We calculated the band gap, effective hole mass and mean nearest-neighbour distance of 17 crystals that contain aluminium with r2SCAN. The calculations were run in the unnamed code. The results are in the table.

| crystal | structure | band gap (eV) | hole mass (mₑ) | mean nearest-neighbour distance (Å) |
|---|---|---|---|---|
| AlGa2In3Sb6 | Cm | 0.3 | 0.07 | 2.7063 |
| AlGaTe5 | I-4 | 1.5 | 0.46 | 2.7061 |
| GaAlSb2 | I-42d | 1.1 | 0.14 | 2.6621 |
| AlIn5As3P3 | P3m1 | 0.8 | 0.15 | 2.5443 |
| Al3GaGeSb2Te | Cm | 1.0 | 0.20 | 2.5408 |
| Al5Sb3As2 | Imm2 | 1.3 | 0.33 | 2.5325 |
| Al3AgAsPTe2 | I2_12_12_1 | 1.0 | 0.67 | 2.5152 |
| Al2Ag2TeSe3 | C2 | 1.7 | 0.42 | 2.4935 |
| Al2In4AsP5 | Pmm2 | 1.6 | 0.23 | 2.4795 |
| Al2AsP | Cm | 1.8 | 0.32 | 2.3944 |
| Al5Ga2InAs2P6 | P1 | 1.8 | 0.34 | 2.3890 |
| Al2In2S5O | C2 | 1.2 | 0.69 | 2.2551 |
| AlAgSiS4 | I-4 | 3.4 | 1.51 | 2.2121 |
| LaAlSnPbO6 | F-43m | 3.9 | 1.16 | 2.0882 |
| LaAl2RuO6 | R32 | 1.1 | 2.54 | 1.9747 |
| Mg3Al2N4 | C2/c | 3.5 | 0.81 | 1.9713 |
| Sc3AlGa2N6 | Cm | 2.6 | 0.65 | 1.9711 |

In the table, the effective hole mass ranges from 0.07 mₑ for AlGa2In3Sb6 to 2.54 mₑ for LaAl2RuO6. So LaAl2RuO6 has the largest effective hole mass and AlGa2In3Sb6 the smallest effective hole mass. The mean nearest-neighbour distance and the effective hole mass tend to move in opposite directions. A crystal with a larger mean nearest-neighbour distance usually has a smaller effective hole mass. AlGaTe5 and Al2In4AsP5 go against this trend. The mean nearest-neighbour distance of AlGaTe5 is larger (2.7061 Å against 2.4795 Å). But its effective hole mass is larger (0.46 mₑ against 0.23 mₑ). Al3AgAsPTe2 and Al5Ga2InAs2P6 do not follow the trend either. The effective hole mass of Al3AgAsPTe2 (0.67 mₑ) is larger than the effective hole mass of Al5Ga2InAs2P6 (0.34 mₑ). This is even though the mean nearest-neighbour distance of Al3AgAsPTe2 (2.5152 Å) is larger than that of Al5Ga2InAs2P6 (2.3890 Å). The mean effective hole mass is 1.46 mₑ for the 3 crystals that contain oxygen. It is 0.45 mₑ for the other crystals. A similar mean nearest-neighbour distance does not mean a similar effective hole mass. LaAl2RuO6 and Sc3AlGa2N6 have 1.9747 Å and 1.9711 Å for mean nearest-neighbour distance. For effective hole mass they have 2.54 mₑ and 0.65 mₑ.